# Point defects in crystals that contain indium: substitution energy and change in volume per atom

The table lists the substitution energy and change in volume per atom of 10 point defects in crystals that contain indium. All values were calculated with PET-MAD-S 1.6 in UPET.

| crystal | crystal structure | defect | substitution energy (eV) | change in volume (%) |
|---|---|---|---|---|
| AlInP2 | I-42d | Cd-doped, cell of 32 atoms | 0.7 | 0.0 |
| In | bcc | Cd-doped, cell of 32 atoms | 0.1 | -0.4 |
| GaIn2P3 | P3m1 | Cd-doped, cell of 24 atoms | 0.8 | -0.1 |
| Sc4InN3 | P6_3/mmc | Ta-doped, cell of 48 atoms | 1.7 | -0.6 |
| In3Au2Sn | R3m | As-doped, cell of 24 atoms | 0.4 | -0.9 |
| ScGaInSb3 | I4mm | Hg-doped, cell of 30 atoms | 0.7 | -0.3 |
| In3Au4Sn3 | P3m1 | Ag-doped, cell of 30 atoms | 0.6 | 0.2 |
| MgIn3 | Cu3Au type | Zn-doped, cell of 32 atoms | 0.6 | -0.5 |
| Sc3InN4 | C2/m | Al-doped, cell of 32 atoms | -2.4 | -2.3 |
| In6SbP5 | Pm | Hg-doped, cell of 24 atoms | 1.2 | -0.5 |

Among these crystals, the substitution energy is highest for Ta-doped Sc4InN3 (1.7 eV). It is lowest for Al-doped Sc3InN4 (-2.4 eV). No clear link between the change in volume per atom and the substitution energy appears in this table.